### Results for films with (010) faces that contain tellurium: mean nearest-neighbour distance and electron affinity

Below are 10 films with (010) faces that contain tellurium with their mean nearest-neighbour distance and electron affinity. All values come from PBEsol calculations run in VASP 6.6.1.

```
crystal          crystal structure                    film  mean nearest-neighbour distance (Å)  electron affinity (eV)
HfPt2TeSe5(010)                 Cm                   7.5 Å                               2.4704                   5.214
Ru2Te3S(010)                     –  13 Å, S at the surface                               2.5164                   4.787
RuTe2(010)                    Pnnm                   6.4 Å                               2.5567                   4.690
IrSbTe(010)                 Pca2_1                  12.8 Å                               2.5952                   4.577
Bi3SbTe3S3(010)                 Cm                   6.3 Å                               2.6514                   4.207
Ag2Te(010)                  P2_1/c                   4.4 Å                               2.7053                   3.991
BiSbTe2S(010)                   Cm                   6.3 Å                               2.7281                   4.515
MgCd2Te3(010)                 Imm2                  20.6 Å                               2.7812                   4.074
LaAsTe(010)                   Pnma                   8.3 Å                               2.7907                   3.536
BiSbTe2Se(010)                  Cm                   6.4 Å                               2.7928                   4.407
```

The mean nearest-neighbour distance mostly runs against the electron affinity. A crystal whose electron affinity is larger usually has a smaller mean nearest-neighbour distance. BiSbTe2Se(010) and Ag2Te(010) break the pattern. BiSbTe2Se(010) has the larger electron affinity, 4.407 eV to 3.991 eV, but its mean nearest-neighbour distance is larger, 2.7928 Å to 2.7053 Å. The largest electron affinity in the table belongs to HfPt2TeSe5(010) (5.214 eV), the smallest to LaAsTe(010) (3.536 eV).